# Calculated gap between filled and empty levels and maximum atomic spin moment of point defects in crystals that contain oxygen

In this example we consider 8 point defects in crystals that contain oxygen. For each of them the gap between filled and empty levels and maximum atomic spin moment were calculated at the r2SCANh level using VASP, and the results are collected in the following table. The geometry of each crystal was fixed in advance by a relaxation with PBEsol.

```
crystal     crystal structure                                              defect  gap between filled and empty levels (eV)  max. spin moment of an atom (μB)
Si2SnO6                    C2                        Sn vacancy, cell of 35 atoms                                     2.826                              0.74
MgCdSn2O6                  R3                                              25% Al                                     0.000                              0.13
YNbO4                    P2/c                    H interstitial, cell of 25 atoms                                     0.756                              0.67
V2NiTe2O10                P-1  O vacancy (next to 1 Te and 2 V), cell of 29 atoms                                     1.819                              1.69
SiO2                       P1                           F-doped, cell of 24 atoms                                     3.275                              0.31
Mg3ZnO4                  R-3m                        Zn vacancy, cell of 31 atoms                                     0.000                              0.24
LiCoO2                   R-3m                          Zn-doped, cell of 28 atoms                                     0.000                              0.12
GeC3O8                     C2                          Al-doped, cell of 24 atoms                                     0.921                              0.35
```

- In most cases, a crystal whose maximum atomic spin moment is larger also has a gap between filled and empty levels that is larger.
- The tendency does not hold for every pair. Compare the H interstitial in YNbO4 and F-doped SiO2: the H interstitial in YNbO4 has the larger maximum atomic spin moment (0.67 μB against 0.31 μB), while its gap between filled and empty levels is smaller (0.756 eV against 3.275 eV).
- The maximum atomic spin moment ranges from 0.12 μB for Zn-doped LiCoO2 to 1.69 μB for the O vacancy in V2NiTe2O10.